### Change in volume per atom and maximum gap near the Fermi level of point defects in crystals that contain chlorine

For 14 point defects in crystals that contain chlorine, we calculated the change in volume per atom and maximum gap near the Fermi level with PBE, using GPAW. The results are collected in the following table.

| crystal | crystal structure | defect | change in volume (%) | max. gap near the Fermi level (eV) |
|---|---|---|---|---|
| CsRbCl2 | P4/mmm | Ba-doped, +2% biaxial strain in the (001) plane, cell of 32 atoms | 1.1 | 4.59 |
| Rb2CaSnCl6 | R3 | Tl-doped, cell of 30 atoms | -0.2 | 3.46 |
| Cs2PbCl6 | Fm-3m | Sb-doped, cell of 36 atoms | -1.0 | 3.24 |
| Cs2TeCl6 | Fm-3m | Ba-doped, cell of 36 atoms | -4.0 | 2.59 |
| NaAgBrCl | R3m | 14.3% Pb | 5.2 | 2.38 |
| PbClF | P6_3/mmc | 25% O | -1.1 | 2.36 |
| PbICl | Pnma | Te-doped, cell of 24 atoms | 2.5 | 2.02 |
| Li4AgCl5 | R-3m | Hg-doped, cell of 30 atoms | 3.8 | 1.88 |
| Sr2NCl | R-3m | 14.3% O | -1.2 | 1.84 |
| KAs4ClO6 | P6/mmm | Ge-doped, cell of 36 atoms | 0.9 | 1.82 |
| CsTlBrCl | P4mm | Cd-doped, cell of 32 atoms | -0.8 | 1.16 |
| AgCl | R-3m | 12.5% S, −3% biaxial strain in the (111) plane | -0.8 | 0.67 |
| Cs2InAgCl6 | Fm-3m | 8.33% Se | 1.5 | 0.48 |
| Cu3TeS3Cl | Cm | 8.33% Cd, −1.6% biaxial strain in the (10-10) plane | 2.8 | 0.39 |

In this table, the maximum gap near the Fermi level and the change in volume per atom show no clear relation. Of all crystals here, Cu3TeS3Cl with 8.33% Cd comes out with the smallest maximum gap near the Fermi level, 0.39 eV. At the other end is Ba-doped CsRbCl2, with 4.59 eV. Although NaAgBrCl with 14.3% Pb and PbClF with 25% O are close in maximum gap near the Fermi level, at 2.38 eV and 2.36 eV, their change in volume per atom is quite different (5.2 % and -1.1 %).